Below are the minimum direct gaps of 10 crystals of three elements. The calculations used PBE+D3 as implemented in VASP 6.6.1. These calculations start from structures relaxed with PBEsol. The mean atomic mass is not a calculated result. It follows directly from the formula.

```
crystal	minimum direct gap (eV)	mean atomic mass (u)
Na4LiF5 (R-3m)	6.492	19.4
SrClF (P6_3/mmc)	5.610	47.4
K4NaCl5 (I4/m)	5.208	35.7
Sr3AsCl3 (Pm-3m)	1.550	63.4
Sr3PCl3 (Pm-3m)	1.548	57.2
MgSiN2 (R3m)	1.543	20.1
AlBP2 (R3m)	1.473	24.9
Na3CuO2 (Ibam)	1.359	27.4
AlCuO2 (R-3m)	1.008	30.6
Al3BAs4 (R3m)	0.363	48.9
```

The minimum direct gap ranges from 0.363 eV for Al3BAs4 to 6.492 eV for Na4LiF5. In this table the minimum direct gap and the mean atomic mass show no clear relation. Sr3AsCl3 and MgSiN2 have nearly the same minimum direct gap, 1.550 eV and 1.543 eV, but clearly different mean atomic masses: 63.4 u and 20.1 u.